In the following table, 14 crystals that contain sulfur are compared by their transverse speed of sound, longitudinal speed of sound and band gap, each value calculated with vdW-DF-cx in SIESTA 5.4.2.

```
crystal     structure  transverse speed of sound (km/s)  longitudinal speed of sound (km/s)  band gap (eV)
CaS         rock salt                             4.031                                 6.7            2.3
Ca2SeS         P4/mmm                             3.443                                 5.7            2.2
MgS            P6_3mc                             2.983                                 6.2            3.4
WS2              Pa-3                             2.728                                 5.5            0.0
Cu2ZnSnS4       I-42m                             2.504                                 5.0            0.0
ZnS            P6_3mc                             2.420                                 5.1            2.4
Sn2SeS           R-3m                             2.373                                 4.2            0.0
LuS         rock salt                             2.312                                 4.4            0.0
GeS2            I-42d                             2.293                                 3.8            1.8
SeS                C2                             2.171                                 3.7            0.6
ZnCuAgSnS4        I-4                             1.999                                 4.4            0.0
Pb2SeS           R-3m                             1.974                                 3.5            0.4
AgGaS2          P-4m2                             1.917                                 4.4            0.7
ZnAg2SnS4       I-42m                             1.843                                 4.2            0.2
```

On the whole, a higher transverse speed of sound goes with a higher longitudinal speed of sound in this table. An exception to the tendency is found in GeS2 and AgGaS2, where the transverse speed of sound is higher for GeS2 (2.293 km/s versus 1.917 km/s) while the longitudinal speed of sound of GeS2 is lower (3.8 km/s versus 4.4 km/s). Likewise, Sn2SeS has a higher transverse speed of sound than ZnCuAgSnS4 (2.373 km/s versus 1.999 km/s), while its longitudinal speed of sound is lower, with 4.2 km/s for Sn2SeS against 4.4 km/s for ZnCuAgSnS4.